Band gaps of crystals that contain sulfur, calculated

We calculated band gaps for 15 crystals that contain sulfur. The runs used PBE+SOC in VASP. Results are in the table. Before these calculations, the structures were relaxed with PBEsol. Unlike the other columns, mean atomic mass is not a calculated value. It is set by the formula.

```
crystal     structure  band gap (eV)  mean atomic mass (u)
SnSeSN2         I-4m2          0.000                 51.55
Ge2Sn2SeS3         Cm          0.000                 69.73
HfSeSN2         I-4m2          0.000                 63.51
SrPb3Se2S2       R-3m          0.463                116.41
Mg2Sn2SeS3         Cm          0.776                 57.65
HgS            P3_121          1.040                116.33
Sr4SeS3         Pm-3m          2.264                 65.70
BaPb3Se2S2       R-3m          0.486                122.62
Cd2Sn2SeS3         Cm          0.155                 79.67
Sn2Pb2SeS3         Cm          0.228                103.37
TiSeSN2         I-4m2          0.000                 37.38
MgBe4Se4S        Imm2          2.393                 40.83
Be4CdSe4S        Imm2          2.308                 49.64
ZnS          wurtzite          2.284                 48.72
Be4PbSe4S        Imm2          0.234                 59.12
```

Knowing the mean atomic mass of a crystal in this table does not help predict its band gap. The 3 crystals that contain nitrogen have a mean band gap of 0.000 eV. The others average 1.053 eV.